Computed Poisson's ratio, mean nearest-neighbour distance and estimated Vickers hardness for crystals that contain germanium

Here we look at 6 crystals that contain germanium. For each one, the Poisson's ratio, mean nearest-neighbour distance and estimated Vickers hardness were computed with PET-MAD-S 1.6, using UPET 0.3.1, and the results are collected in the table.

| crystal | Poisson's ratio | mean nearest-neighbour distance (Å) | estimated Vickers hardness (GPa) |
|---|---|---|---|
| GeSn (Pmma) | 0.28 | 2.605 | 3.8 |
| Si2Ge3Sn (C222_1) | 0.25 | 2.446 | 6.0 |
| Si7Ge4Sn (Cm) | 0.25 | 2.390 | 6.8 |
| Si4GeC3 (P-43m) | 0.19 | 1.988 | 19.7 |
| GeSn2N4 (P2_1/m) | 0.36 | 1.923 | 6.4 |
| Ge5SnN8 (Pm) | 0.31 | 1.847 | 10.3 |

- For mean nearest-neighbour distance, the table runs from 1.847 Å for Ge5SnN8 up to 2.605 Å for GeSn.
- A crystal with a higher estimated Vickers hardness will, more often than not, have a smaller mean nearest-neighbour distance.
- The trend breaks for Si7Ge4Sn and GeSn2N4: Si7Ge4Sn has a higher estimated Vickers hardness (6.8 GPa, against 6.4 GPa for GeSn2N4), but the mean nearest-neighbour distance of Si7Ge4Sn is larger, at 2.390 Å against 1.923 Å.